Calculations with SCAN+rVV10, run in VASP, supply the density of states near the Fermi level, Fermi velocity and degree of spin polarisation near the Fermi level of the 12 crystals of two elements in the table. The formula alone determines the mean atomic mass, so this column is not a calculated result.

```
crystal,DOS within 0.2 eV of the Fermi level (states/eV per atom),mean Fermi velocity (×10⁵ m/s),mean atomic mass (u),degree of spin polarisation (%)
MnAu3 (Cu3Au type),0.4,8.366,161.46,27.1
MnPt3 (Cu3Au type),0.6,4.869,160.04,30.6
CoPt (P4/mmm),0.7,4.850,127.01,57.2
FePt (P4/mmm),0.6,5.737,125.46,51.2
MnAg3 (Cu3Au type),0.4,9.067,94.64,29.4
FeSe (rock salt),1.6,1.914,67.41,77.4
MnCu3 (Cu3Au type),0.4,6.164,61.39,31.4
FeNi (P4/mmm),0.6,5.513,57.27,54.0
AlFe3 (Fm-3m),1.0,2.875,48.63,64.4
FeS (rock salt),1.1,2.247,43.95,87.9
NiO (CsCl type),1.0,2.099,37.35,100.0
FeO (rock salt),0.6,3.321,35.92,99.9
```

NiO has the highest degree of spin polarisation near the Fermi level in the table, 100.0 %, and MnAu3 the lowest, 27.1 %. On the whole, the degree of spin polarisation near the Fermi level falls as the Fermi velocity rises: where the Fermi velocity is higher, the degree of spin polarisation near the Fermi level is mostly lower. FePt and MnPt3 run against this trend: FePt has the higher Fermi velocity (5.737 ×10⁵ m/s against 4.869 ×10⁵ m/s), yet its degree of spin polarisation near the Fermi level is higher, 51.2 % against 30.6 %. Another pair runs against the tendency. Although FeO shows the higher Fermi velocity (3.321 ×10⁵ m/s, compared with 1.914 ×10⁵ m/s for FeSe), its degree of spin polarisation near the Fermi level of 99.9 % is higher than that of FeSe (77.4 %). Of the crystals in the table, 4 contain manganese. Their mean degree of spin polarisation near the Fermi level is 29.6 %, against 74.0 % for the remainder. Replacing one element by the next in its group lowers the degree of spin polarisation near the Fermi level each time: FeO 99.9 %, FeS 87.9 %, FeSe 77.4 %.